### Minimum optical phonon frequency and density of crystals of four elements from calculation

Using UPET with PET-OMAD-S, the minimum optical phonon frequency and density were calculated for 12 crystals of four elements, and the table below presents them side by side.

| crystal | structure | min. optical phonon at Γ (cm⁻¹) | density (g/cm³) |
|---|---|---|---|
| HfTiMo2C4 | C2/m | 124 | 9.160 |
| HfTiGe2O8 | Immm | 74 | 6.636 |
| GaIn3AsN3 | P3m1 | 43 | 6.502 |
| ZrTi2TaSi4 | Pmmm | -60 | 6.493 |
| Ga3InSb2N6 | P3m1 | -28 | 6.392 |
| GaCuTeSe | Cc | 54 | 5.862 |
| YAlGa4N6 | P3m1 | -28 | 5.428 |
| SrZrSi2Ge2 | Imm2 | 32 | 5.112 |
| Y2Sc2Al3N7 | Cm | -228 | 4.673 |
| NaPdPSe4 | I4/mcm | 32 | 4.389 |
| YScB2N4 | P4/mmm | -640 | 4.077 |
| LiAlPCl | R3m | -67 | 1.933 |

If we order the crystals by density, we see that those with a higher density mostly also have a higher minimum optical phonon frequency, though not in every case. ZrTi2TaSi4 and SrZrSi2Ge2 run against this tendency. ZrTi2TaSi4 has the higher density (6.493 g/cm³ against 5.112 g/cm³), while its minimum optical phonon frequency of -60 cm⁻¹ is lower than the 32 cm⁻¹ of SrZrSi2Ge2. The 3 crystals that contain yttrium have a mean minimum optical phonon frequency of -299 cm⁻¹, compared with 23 cm⁻¹ for the remaining ones. HfTiMo2C4 stands out with a minimum optical phonon frequency of 124 cm⁻¹, the highest in the table, while the minimum optical phonon frequency of YScB2N4, at -640 cm⁻¹, is the lowest.

By convention, imaginary phonon frequencies are written in the table as negative numbers, and a structure that has them is not stable in the form shown.